What follows is a table of 17 crystals of space group Amm2 with their density of states near the Fermi level, volume per atom and density, each value calculated with PBEsol in VASP 6.6.1.

```
crystal,DOS within 0.2 eV of the Fermi level (states/eV per atom),volume per atom (Å³),density (g/cm³)
Al4As3N,0.1,19.128,3.762
PdPtSi,0.2,14.144,12.898
Ni2Pd3PtSi3,0.2,12.977,10.180
NiPd5Ge3,0.2,14.242,10.476
CuAg4AuSn2,0.3,17.600,10.961
Ca2GaSn,0.3,27.547,4.048
KInCu2O4,0.3,12.873,5.563
SrCdSn2,0.4,29.540,6.148
GeSn,0.4,22.682,7.004
La2NiPdSi4,0.4,18.517,6.224
Sc3Ir2RuP3,0.5,14.751,8.922
Y2Mg3Cd5,0.5,23.698,5.695
TiNiSi4,0.6,13.071,4.635
Ni3Ag3Sn2,0.6,15.283,10.011
Zr2TiMoN2,0.6,13.766,7.122
TiPdSi4,0.6,14.190,5.200
Nb2PtW,1.0,16.346,14.342
```

SrCdSn2 comes out with the largest volume per atom in the table (29.540 Å³), and KInCu2O4 with the smallest volume per atom (12.873 Å³). In this set of crystals, knowing the density tells you little about the volume per atom.

Density is the mean atomic mass divided by the volume per atom. With the mass in u and the volume in Å³, multiplying by 1.6605 gives the density in g/cm³. A similar density does not guarantee a similar volume per atom: GeSn and Zr2TiMoN2 have densities of 7.004 g/cm³ and 7.122 g/cm³ but volumes per atom of 22.682 Å³ and 13.766 Å³. The mean volume per atom is 22.530 Å³ for the 5 crystals that contain tin and 15.642 Å³ for all the others.